Work function and mean nearest-neighbour distance of films with (100) faces that contain silicon

The following values of work function and mean nearest-neighbour distance were obtained by calculation for 6 films with (100) faces that contain silicon. All calculations used PBEsol as implemented in VASP 6.6.1.

```
crystal        crystal structure                     film  work function (eV)  mean nearest-neighbour distance (Å)
TiSi(100)                   Cmmm                    5.4 Å                3.98                                 2.65
TiTaSi4(100)                C2/m                    6.8 Å                4.42                                 2.55
Hf2TiSi3(100)                  –  10 Å, Ti at the surface                3.17                                 2.53
Pd2SiGe(100)                P2_1                    4.9 Å                4.62                                 2.46
CoNiSi4(100)                Pmmn                    3.8 Å                4.71                                 2.28
NiPdSiGe(100)             Pmn2_1                    3.4 Å                4.72                                 2.25
```

A larger work function mostly goes together with a smaller mean nearest-neighbour distance in this table. An exception is found in TiSi(100) and Hf2TiSi3(100): the work function of TiSi(100) is larger (3.98 eV against 3.17 eV), but its mean nearest-neighbour distance of 2.65 Å is larger than the 2.53 Å of Hf2TiSi3(100). For the 3 entries that contain titanium, the mean work function comes to 3.86 eV. The rest of the table averages 4.68 eV.